**Table: change in volume per atom and distance to the site's neighbours, titanium-doped crystals**

Table of change in volume per atom and distance to the site's neighbours, calculated with PBEsol in VASP 6.6.1, covering 19 titanium-doped crystals.

| crystal | crystal structure | defect | change in volume (%) | mean distance to neighbours (Å) |
|---|---|---|---|---|
| ZrWN2 | P-6 | Ti-doped, cell of 36 atoms | -0.85 | 2.01 |
| Zr2CS | P6_3/mmc | Ti-doped, cell of 32 atoms | -1.08 | 2.20 |
| NbCuO3 | R-3c | Ti-doped, cell of 40 atoms | -0.95 | 1.98 |
| TaSi4C5 | P3m1 | Ti-doped, cell of 40 atoms | -0.57 | 2.02 |
| Sr3V2O8 | R-3m | Ti-doped, cell of 26 atoms | 1.26 | 1.80 |
| LiMoC2 | R-3m | Ti-doped, cell of 28 atoms | 0.07 | 2.10 |
| ZrHfO4 | Cmmm | Ti-doped, cell of 24 atoms | -2.42 | 1.99 |
| KLiNb2O6 | C2 | Ti-doped, cell of 30 atoms | -1.68 | 1.95 |
| Zr2TaNbN4 | Pmm2 | Ti-doped, cell of 32 atoms | -0.50 | 2.19 |
| VGaC2 | R3m | Ti-doped, cell of 28 atoms | 0.94 | 2.04 |
| MgTa2O6 | P4_2/mnm | Ti-doped, cell of 36 atoms | -0.63 | 1.97 |
| BaSnO3 | cubic perovskite | Ti-doped, cell of 40 atoms | -1.33 | 2.00 |
| Zr3HfO8 | Pmm2 | Ti-doped, cell of 24 atoms | -0.59 | 1.88 |
| ScTe | NiAs type | Ti-doped, cell of 36 atoms | -0.72 | 2.85 |
| HfNi2Si2 | I4/mmm | Ti-doped, cell of 25 atoms | -0.75 | 2.94 |
| Y2Sc3N5 | C2/m | Ti-doped, cell of 30 atoms | -1.51 | 2.20 |
| MnB2 | P6/mmm | Ti-doped, cell of 24 atoms | 1.67 | 2.28 |
| ZrV2 | cubic Laves | Ti-doped, cell of 24 atoms | -1.12 | 2.98 |
| ZrCu5 | F-43m | Ti-doped, cell of 24 atoms | -1.34 | 2.81 |

The largest change in volume per atom in the table is that of Ti-doped MnB2 (1.67 %), the smallest that of Ti-doped ZrHfO4 (-2.42 %). The distance to the site's neighbours does not follow the change in volume per atom in any obvious way across these crystals. Averaged over the 3 crystals that contain vanadium, the change in volume per atom is 0.36 %. The remaining crystals average -0.82 %.